Table of effective electron mass and minimum direct gap for crystals that contain oxygen

For 9 crystals that contain oxygen I calculated the effective electron mass and minimum direct gap with LDA, using CP2K, and collected the results below. All structures come from an earlier relaxation with PBE. The mean atomic mass is simply taken from each formula and isn't part of the calculated results.

| crystal | structure | mean atomic mass (u) | electron mass (mₑ) | minimum direct gap (eV) |
|---|---|---|---|---|
| ZnO | P6_3mc | 40.69 | 0.108 | 0.6 |
| Zn3Ga2O6 | R3m | 39.23 | 0.159 | 0.8 |
| Ca2Zn2CdO5 | R3m | 40.33 | 0.249 | 0.9 |
| TiSiO4 | Cmmm | 23.32 | 0.789 | 0.9 |
| GaBiO4 | P3_121 | 57.12 | 0.394 | 1.0 |
| Zn4AlInO7 | P6_3/mmc | 39.64 | 0.206 | 1.1 |
| MgZn2GeO4 | Cm | 36.46 | 0.664 | 1.9 |
| Sc2O3 | Ia-3 | 27.58 | 1.092 | 3.7 |
| ZrO2 | P4_2/nmc | 41.07 | 0.778 | 4.0 |

- The largest minimum direct gap belongs to ZrO2 (4.0 eV), the smallest to ZnO (0.6 eV).
- There is a rough trend. A larger effective electron mass usually comes with a larger minimum direct gap.
- This does not hold for TiSiO4 and Zn4AlInO7, though: the effective electron mass of TiSiO4 is larger (0.789 mₑ compared with 0.206 mₑ), yet its minimum direct gap is smaller than that of Zn4AlInO7 (0.9 eV compared with 1.1 eV).
- For the 5 crystals that contain zinc, the minimum direct gap averages 1.1 eV. The others average 2.4 eV.